## Band gap, ionisation energy and electron affinity of sheets that contain selenium

Listed below are band gap, ionisation energy and electron affinity of 12 sheets that contain selenium. All values were calculated with LDA using Quantum ESPRESSO 7.5. Before these calculations, all structures had been relaxed with r2SCAN+D3(BJ).

```
crystal             form  band gap (eV)  ionisation energy (eV)  electron affinity (eV)
MoSe2       single layer           1.48                     5.6                     4.1
AlSe            4 layers           1.18                     5.1                     3.9
Mo2TeSe2S       2 layers           1.17                     5.5                     4.3
MoSeS           2 layers           1.16                     5.5                     4.3
WSe2            4 layers           1.07                     5.1                     4.1
WMoSe2S2        3 layers           0.98                     5.3                     4.4
BiSbSe3     single layer           0.57                     5.9                     5.3
Zr2Se3S     single layer           0.49                     5.9                     5.5
MoTeSe          4 layers           0.44                     5.1                     4.7
ZrSe3           2 layers           0.34                     5.5                     5.2
ZrSn3Se8        2 layers           0.20                     6.2                     6.0
Hf2TiSe3S3  single layer           0.19                     5.8                     5.7
```

As a rule, though not in every case, the crystals with a larger band gap have a smaller electron affinity. Mo2TeSe2S and WSe2 go against this tendency. The band gap of Mo2TeSe2S is 1.17 eV and that of WSe2 is 1.07 eV, but the electron affinity of Mo2TeSe2S, 4.3 eV, is larger than that of WSe2, 4.1 eV. The band gap is largest for MoSe2 and smallest for Hf2TiSe3S3.